All entries in the table come from PBEsol calculations in VASP and give the ionisation energy and minimum direct gap of 13 films that contain fluorine. All calculations used structures relaxed beforehand with PBE.

| crystal | crystal structure | film | ionisation energy (eV) | minimum direct gap (eV) |
|---|---|---|---|---|
| LuF3(11-20) | P-3m1 | 5.8 Å | 8.29 | 6.5 |
| CaMgF4(010) | Cmmm | 14.3 Å | 8.29 | 5.8 |
| MgF2(001) | Pa-3 | 7.5 Å | 8.16 | 5.3 |
| Rb2SnF6(10-10) | P-3m1 | 21.4 Å | 7.42 | 5.2 |
| Li2HfF6(11-20) | P-31m | 10.1 Å | 7.60 | 4.7 |
| BiF3(100) | Pnma | 9.8 Å | 7.71 | 4.4 |
| RbNaTiF6(110) | F-43m | 12.0 Å | 8.32 | 4.3 |
| CaHF(110) | half-Heusler | 9.7 Å | 4.80 | 4.3 |
| Na3HF2(100) | C2/m | 5.0 Å | 4.26 | 3.4 |
| Pb2ClOF(110) | Cmme | 5.3 Å | 5.54 | 3.0 |
| CdF2(110) | fluorite | 5.8 Å | 7.20 | 2.8 |
| Cd3Br2F4(111) | – | 10 Å, Br at the surface | 7.13 | 2.0 |
| Al4N3F3(100) | C2 | 16.4 Å | 4.80 | 1.6 |

Across the table, a higher ionisation energy and a larger minimum direct gap generally occur together. Exceptions exist. One is RbNaTiF6(110), whose ionisation energy of 8.32 eV is higher than the 7.42 eV of Rb2SnF6(10-10), while its minimum direct gap of 4.3 eV is smaller than the 5.2 eV of Rb2SnF6(10-10).

The comparison of CdF2(110) with CaHF(110) also runs against the tendency. CdF2(110) has a higher ionisation energy, 7.20 eV compared with 4.80 eV, while its minimum direct gap, 2.8 eV, is smaller than that of CaHF(110), 4.3 eV. The largest minimum direct gap in the table belongs to LuF3(11-20) (6.5 eV), the smallest minimum direct gap to Al4N3F3(100) (1.6 eV). For LuF3(11-20) and RbNaTiF6(110), the ionisation energy is almost the same, 8.29 eV and 8.32 eV, whereas the minimum direct gap is clearly different, 6.5 eV and 4.3 eV.